The table lists the density of states near the Fermi level and maximum atomic spin moment of 11 point defects in crystals that contain nickel. All values were calculated with PBEsol in Quantum ESPRESSO 7.5.

| crystal | crystal structure | defect | DOS within 0.4 eV of the Fermi level (states/eV per atom) | max. spin moment of an atom (μB) |
|---|---|---|---|---|
| Al2CoNi | Pmma | Co-on-Ni antisite, cell of 32 atoms | 0.555 | 0.00 |
| Ni2Pt | P-3m1 | 25% Al | 1.123 | 0.77 |
| NiCu6Pt | P4/mmm | Fe-doped, cell of 32 atoms | 0.627 | 2.87 |
| NiPd | R-3m | 25% Co | 1.373 | 2.05 |
| Fe2Co3Ni3 | P4mm | 8.33% Zn | 0.863 | 2.69 |
| FeCo2Ni | P4/mmm | 12.5% Al | 0.960 | 2.62 |
| NiMoSi | half-Heusler | Si vacancy, cell of 23 atoms | 1.204 | 0.17 |
| CoNi3 | I4/mmm | Ni vacancy (site 2 of 2), cell of 31 atoms | 1.289 | 1.84 |
| Al5Ni2Ru3 | P2/m | 11.1% Mn | 0.342 | 2.57 |
| CoNiPd | P3m1 | 11.1% Mn | 1.138 | 3.17 |
| Ni | fcc | H interstitial, cell of 28 atoms | 1.439 | 0.64 |

The density of states near the Fermi level ranges from 0.342 states/eV per atom for Al5Ni2Ru3 with 11.1% Mn to 1.439 states/eV per atom for the H interstitial in Ni. The maximum atomic spin moment does not predict the density of states near the Fermi level here. No clear tendency is visible.